Here are 8 crystals of four elements. The columns show band gap and effective hole mass. These are calculated values. The method is OFR2, and the program is VASP 6.6.1. The geometries were not relaxed in this step. They had been relaxed with HSE06 before. The atomic mass values are not results of the calculations. They follow from the composition in the formula.

| crystal | band gap (eV) | hole mass (mₑ) | mean atomic mass (u) |
|---|---|---|---|
| Sc3Al3WO12 (R3) | 3.580 | 7.0 | 31.14 |
| Sc3Ga3WO12 (R3) | 3.466 | 2.8 | 37.89 |
| Sc3In3WO12 (R3) | 3.112 | 2.0 | 45.01 |
| Mg2CdSeS2 (Cmc2_1) | 2.495 | 0.7 | 50.69 |
| Be2Cd3Se4S (I-4m2) | 1.171 | 0.3 | 70.32 |
| ZnSnAsP (I2_12_12_1) | 0.485 | 0.1 | 72.50 |
| AlGa3Ag4Se8 (C2) | 0.692 | 0.2 | 81.21 |
| AlGa3Ag4Te8 (C2) | 0.634 | 0.2 | 105.53 |

Among these crystals, Sc3Al3WO12 has the largest band gap. ZnSnAsP has the smallest one. The effective hole mass and the band gap tend to rise together. A larger effective hole mass usually comes with a larger band gap. Some crystals may not follow. One element moves down its group in Sc3Al3WO12 3.580 eV, Sc3Ga3WO12 3.466 eV, Sc3In3WO12 3.112 eV. Each step lowers the band gap.